**Computed band gap, ionisation energy and electron affinity for films with (100) faces**

Using VASP at the PW91 level, I obtained the band gap, ionisation energy and electron affinity for 13 films with (100) faces, as tabulated below. All structures were relaxed with PBEsol prior to the calculations reported here.

```json
[
  {"crystal": "Sc2AlN3(100)", "crystal structure": "Cmc2_1", "film": "10.6 Å", "band gap (eV)": 0.88, "ionisation energy (eV)": 2.8, "electron affinity (eV)": 1.871},
  {"crystal": "In3SbP2(100)", "crystal structure": "I-4m2", "film": "8.6 Å", "band gap (eV)": 0.72, "ionisation energy (eV)": 4.7, "electron affinity (eV)": 4.005},
  {"crystal": "GaIn2As3(100)", "crystal structure": "I-4m2", "film": "4.2 Å", "band gap (eV)": 1.14, "ionisation energy (eV)": 5.1, "electron affinity (eV)": 3.931},
  {"crystal": "AlB2N3(100)", "crystal structure": "I-4m2", "film": "6.8 Å", "band gap (eV)": 1.37, "ionisation energy (eV)": 5.4, "electron affinity (eV)": 4.018},
  {"crystal": "MgHg2SeS2(100)", "crystal structure": "I-4m2", "film": "4.2 Å", "band gap (eV)": 1.50, "ionisation energy (eV)": 5.6, "electron affinity (eV)": 4.109},
  {"crystal": "ZrTiO4(100)", "crystal structure": "Pmma", "film": "9.7 Å", "band gap (eV)": 2.21, "ionisation energy (eV)": 6.5, "electron affinity (eV)": 4.274},
  {"crystal": "Sc2O3(100)", "crystal structure": "C2/m", "film": "22.6 Å", "band gap (eV)": 3.79, "ionisation energy (eV)": 6.6, "electron affinity (eV)": 2.768},
  {"crystal": "HfTiO4(100)", "crystal structure": "I-4m2", "film": "7.8 Å", "band gap (eV)": 3.01, "ionisation energy (eV)": 6.9, "electron affinity (eV)": 3.878},
  {"crystal": "ZrHfO4(100)", "crystal structure": "P2_1", "film": "10.1 Å", "band gap (eV)": 3.42, "ionisation energy (eV)": 7.1, "electron affinity (eV)": 3.706},
  {"crystal": "ZrO2(100)", "crystal structure": "Pca2_1", "film": "10.5 Å", "band gap (eV)": 3.61, "ionisation energy (eV)": 7.4, "electron affinity (eV)": 3.754},
  {"crystal": "TiO2(100)", "crystal structure": "rutile", "film": "9.2 Å", "band gap (eV)": 2.40, "ionisation energy (eV)": 7.8, "electron affinity (eV)": 5.353},
  {"crystal": "SiO2(100)", "crystal structure": "P4_12_12", "film": "7.6 Å", "band gap (eV)": 5.52, "ionisation energy (eV)": 8.1, "electron affinity (eV)": 2.549},
  {"crystal": "SnO2(100)", "crystal structure": "rutile", "film": "4.8 Å", "band gap (eV)": 1.89, "ionisation energy (eV)": 8.1, "electron affinity (eV)": 6.209}
]
```

I find a mean ionisation energy of 7.3 eV for the 8 crystals that contain oxygen, and of 4.7 eV for all others. A higher ionisation energy mostly goes along with a larger band gap in this set. Compare SnO2(100) and Sc2O3(100). The ionisation energy of SnO2(100) is higher (8.1 eV against 6.6 eV), but its band gap is smaller (1.89 eV against 3.79 eV), contrary to the tendency.